Results for crystals of space group P-3m1 that contain carbon: Poisson's ratio and Debye temperature

This table holds calculated Poisson's ratio and Debye temperature for 10 crystals of space group P-3m1 that contain carbon. The calculations used PET-OMat-S and were run in UPET 0.3.1.

| crystal | Poisson's ratio | elastic Debye temperature (K) |
|---|---|---|
| Ti4V2CN | 0.3512 | 441.93 |
| Hf3Ti3Al6C10 | 0.2036 | 697.09 |
| Hf8Al4CN3 | 0.2344 | 396.45 |
| TaNb2C3 | 0.2634 | 604.34 |
| ZrNbC2 | 0.2275 | 690.13 |
| HfNb2CN2 | 0.2724 | 525.97 |
| HfTi2CN2 | 0.2271 | 672.52 |
| NbAlWC | 0.2648 | 452.73 |
| Ti2RuC2N | 0.3033 | 670.98 |
| HfTi2C3 | 0.2275 | 675.53 |

Of the crystals in the table, Ti4V2CN has the highest Poisson's ratio, at 0.3512, and Hf3Ti3Al6C10 has the lowest Poisson's ratio, at 0.2036. Where the Debye temperature is higher, the Poisson's ratio is mostly lower. An exception to this is Ti2RuC2N. Its Debye temperature (670.98 K) is higher than that of Hf8Al4CN3 (396.45 K), yet its Poisson's ratio (0.3033) is higher than the 0.2344 of Hf8Al4CN3. These results say nothing about whether every crystal here can be made. Some are known only from calculations.